Mean nearest-neighbour distance, formation energy and density were calculated for 15 crystals that contain gallium with r2SCAN in VASP and are collected below.

| crystal | mean nearest-neighbour distance (Å) | formation energy (eV/atom) | density (g/cm³) |
|---|---|---|---|
| GaMo3 (Cmmm) | 2.686 | 0.003 | 9.570 |
| Sr2TaGaO6 (I4/m) | 2.115 | -3.081 | 7.030 |
| AlGaIn3N5 (R3m) | 2.009 | -0.437 | 6.194 |
| AlGaIn2N4 (I-4) | 1.970 | -0.622 | 6.087 |
| Ga4AsN3 (P3m1) | 2.010 | -0.337 | 5.934 |
| Ga2InSb2P (I-4m2) | 2.577 | -0.224 | 5.281 |
| AlGaAg2Se4 (I-4) | 2.465 | -0.640 | 5.279 |
| Ga3AsPN (Imm2) | 2.214 | -0.309 | 5.156 |
| Al2Ga3InSb6 (P3m1) | 2.680 | -0.216 | 5.096 |
| Ga2HgS4 (Ama2) | 2.308 | -0.621 | 4.836 |
| Ga5P4N (Imm2) | 2.204 | -0.442 | 4.437 |
| LiGaPdH6 (P-31c) | 1.779 | 0.033 | 4.169 |
| Sc2GaInS6 (R3) | 2.486 | -1.401 | 3.715 |
| SrAl2GaSi (P-3m1) | 2.686 | -0.284 | 3.427 |
| Sc3GaH12 (R-3m) | 1.852 | -0.112 | 1.399 |

Checked formation energy against mean nearest-neighbour distance: no clear connection in these data.

The results do not establish that all these crystals can be prepared. Several may exist only on paper.